### Calculated values: elastic constant C33 and Debye temperature of crystals of space group I-4

The following table gives calculated elastic constant C33 and Debye temperature for 9 crystals of space group I-4. The calculations used PET-MAD-S 1.6 as implemented in UPET 0.3.1. The mean atomic mass is determined by the formula and is independent of the calculations.

| crystal | C33 (GPa) | elastic Debye temperature (K) | mean atomic mass (u) |
|---|---|---|---|
| LiZnPSe4 | 40.8 | 224 | 60 |
| Hg5Te4Se | 47.1 | 127 | 159 |
| LiAl2AgTe4 | 49.3 | 199 | 85 |
| LiAl2AgSe4 | 60.0 | 249 | 61 |
| Li2AlInS4 | 64.0 | 331 | 35 |
| LiAl2AgS4 | 71.7 | 330 | 37 |
| CdCu2SiSe4 | 82.9 | 248 | 73 |
| YAlAg2H8 | 90.1 | 239 | 28 |
| Zn2GaPN4 | 269.9 | 659 | 36 |

The elastic constant C33 and the Debye temperature tend to rise together in this table. Take YAlAg2H8 and Li2AlInS4. The elastic constant C33 of YAlAg2H8 is higher, 90.1 GPa against 64.0 GPa, but its Debye temperature, 239 K, is lower than that of Li2AlInS4, 331 K. Along the series LiAl2AgS4 71.7 GPa, LiAl2AgSe4 60.0 GPa, LiAl2AgTe4 49.3 GPa, in which a single element descends one group, each step gives a lower value of the elastic constant C33.

Whether all of these crystals can be prepared is not shown by such calculations, and several exist only in theory.